# Density of states near the Fermi level and defect formation energy for a set of point defects in crystals that contain selenium

The density of states near the Fermi level and defect formation energy of 15 point defects in crystals that contain selenium were computed with VASP, using rVV10, and are shown in the following table.

```
crystal      crystal structure                                                       defect  DOS within 0.4 eV of the Fermi level (states/eV per atom)  defect formation energy (eV)
Zr3Te2Se4                 P3m1                             F interstitial, cell of 37 atoms                                                        0.2                        −2.387
NbWSe4                   P-6m2            W-on-Se antisite (next to 3 Nb), cell of 24 atoms                                                        0.2                         4.188
MnSb2Se4                  C2/m                   Mn vacancy (site 2 of 2), cell of 27 atoms                                                        0.2                         0.583
Sc2GeTe2Se2                R3m                          Se-on-Ge antisite, cell of 28 atoms                                                        0.3                         0.744
Pt5Se8S2                    Cm                    S vacancy (site 2 of 2), cell of 29 atoms                                                        0.3                         1.708
WSnTeSeS2                 P3m1                                 Se vacancy, cell of 23 atoms                                                        0.3                         0.098
HfWSe2S2                  P3m1                   Se vacancy (next to 3 W), cell of 23 atoms                                                        0.3                         3.417
P8TeSe3                   P3m1                    P vacancy (site 5 of 8), cell of 47 atoms                                                        0.3                         1.106
PtMo3Se8                  Pmm2                   Mo vacancy (site 2 of 3), cell of 23 atoms                                                        0.3                         1.967
PdPtSe4                   P2/m  Pd-on-Se antisite (next to 2 Pd and 1 Pt), cell of 24 atoms                                                        0.4                         0.620
VWTe2Se2                 P-6m2                            Se interstitial, cell of 25 atoms                                                        0.4                         1.917
Hf3TaTeSe7                P3m1                            Ta interstitial, cell of 37 atoms                                                        0.4                         1.747
TiMoSe2S2                 P3m1                          Se-on-Mo antisite, cell of 24 atoms                                                        0.4                         4.807
Mo4Te5Se3                   Pm            Mo-on-Te antisite (site 4 of 5), cell of 24 atoms                                                        0.5                         3.141
PdSe2                     Pa-3                                 Pd vacancy, cell of 23 atoms                                                        0.6                         0.049
```

The defect formation energy does not follow the density of states near the Fermi level in any clear way here. Of the crystals in the table, the Se-on-Mo antisite in TiMoSe2S2 has the highest defect formation energy (4.807 eV) and the F interstitial in Zr3Te2Se4 the lowest (−2.387 eV).